The table below lists the distance to the site's neighbours and maximum atomic spin moment of 10 silver-doped crystals that contain oxygen, as calculated with PBEsol in VASP 6.6.1.

```
crystal   crystal structure                      defect  mean distance to neighbours (Å)  max. spin moment of an atom (μB)
Mg4ZnO5                R-3m  Ag-doped, cell of 40 atoms                             2.24                              0.40
SnSiO4                 Cmmm  Ag-doped, cell of 24 atoms                             2.07                              0.28
GeO2               I4_1/amd  Ag-doped, cell of 30 atoms                             2.02                              0.33
HfCdB2O6                R-3  Ag-doped, cell of 40 atoms                             2.33                              0.44
BaNiO3               P6_3mc  Ag-doped, cell of 30 atoms                             2.08                              0.29
MgCd3O4                Amm2  Ag-doped, cell of 32 atoms                             2.22                              0.30
FeAl2O4              spinel  Ag-doped, cell of 28 atoms                             2.12                              3.69
MgScGaO4                R3m  Ag-doped, cell of 28 atoms                             2.17                              0.39
CdSnO3                  R32  Ag-doped, cell of 30 atoms                             2.32                              0.40
MnN2O6                 Pa-3  Ag-doped, cell of 36 atoms                             2.41                              4.27
```

At the upper end of the distance to the site's neighbours values stands Ag-doped MnN2O6, with 2.41 Å. At the lower end stands Ag-doped GeO2, with 2.02 Å. In general, a larger distance to the site's neighbours goes together with a larger maximum atomic spin moment in this set, although the relation is not strict.

The tendency does not hold for Ag-doped Mg4ZnO5 and Ag-doped FeAl2O4. With a distance to the site's neighbours of 2.24 Å, Ag-doped Mg4ZnO5 exceeds Ag-doped FeAl2O4 (2.12 Å) in this respect, but its maximum atomic spin moment of 0.40 μB is smaller than that of Ag-doped FeAl2O4, which is 3.69 μB. Of the crystals listed, 3 contain cadmium. Their distance to the site's neighbours averages 2.29 Å, while the remaining crystals average 2.16 Å.